Single layers: density of states near the Fermi level, mean nearest-neighbour distance and work function

For 18 single layers, density of states near the Fermi level, mean nearest-neighbour distance and work function were calculated with PBEsol using CP2K. The results are given below.

```
crystal    DOS within 0.2 eV of the Fermi level (states/eV per atom)  mean nearest-neighbour distance (Å)  work function (eV)
Ge                                                              0.15                               2.3696                 4.5
Nb2CO2                                                          0.20                               2.1106                 6.0
Ga2PbTe4                                                        0.27                               2.8876                 5.0
Nb2PdTe6                                                        0.30                               2.7294                 4.5
NbSnTe4                                                         0.34                               2.8333                 5.1
ZrSnTe4                                                         0.36                               2.9146                 5.1
ReWSe4                                                          0.36                               2.5173                 4.3
TaNb2S6                                                         0.48                               2.4451                 5.5
Ta3Se4S2                                                        0.49                               2.5124                 4.8
TaIN                                                            0.49                               2.3380                 3.8
TiBrO                                                           0.52                               2.1908                 5.0
NbIN                                                            0.54                               2.3518                 4.0
TaWSe4                                                          0.55                               2.5531                 5.3
NbWSe4                                                          0.59                               2.5503                 5.4
TaNb2Te6                                                        0.66                               2.7849                 4.7
TiTaSe2S2                                                       0.77                               2.4790                 5.7
TaSe2                                                           0.79                               2.5960                 5.5
VIN                                                             0.84                               2.2412                 4.2
```

Within this set, work function does not follow mean nearest-neighbour distance in any clear way. Separating the 3 crystals that contain iodine from the others gives mean work functions of 4.0 eV and 5.1 eV, respectively. The work function ranges from 3.8 eV for TaIN to 6.0 eV for Nb2CO2.